For 8 sheets that contain tellurium, we calculate the effective electron mass, effective hole mass and band gap with LDA, running the calculations in GPAW 26.7.0, and collect the results in the table below. All calculations start from crystal structures that r2SCAN has already relaxed.

| crystal | electron mass (mₑ) | hole mass (mₑ) | band gap (eV) |
|---|---|---|---|
| Mo2TeSe2S | 0.484 | 0.63 | 1.344 |
| Al8Te4Se3S | 0.401 | 0.23 | 1.576 |
| MoTeSe | 0.577 | 0.63 | 1.114 |
| Al8Te4SeS3 | 0.417 | 0.22 | 1.265 |
| VReTe4 | 0.894 | 1.27 | 0.600 |
| Mo4Te3Se4S | 0.634 | 0.67 | 1.237 |
| Mo2TeS3 | 0.488 | 1.49 | 1.377 |
| Al2TeS | 0.452 | 0.21 | 1.204 |

- Where the effective hole mass is larger, the effective electron mass tends to be larger too.
- Compare Al8Te4Se3S with Al2TeS. The effective hole mass is larger for Al8Te4Se3S, 0.23 mₑ against 0.21 mₑ, and still the effective electron mass of Al8Te4Se3S is smaller: 0.401 mₑ against 0.452 mₑ.
- Mo2TeS3 and Mo4Te3Se4S break the pattern too. Mo2TeS3 has the larger effective hole mass, 1.49 mₑ against 0.67 mₑ, yet its effective electron mass of 0.488 mₑ is smaller than the 0.634 mₑ of Mo4Te3Se4S.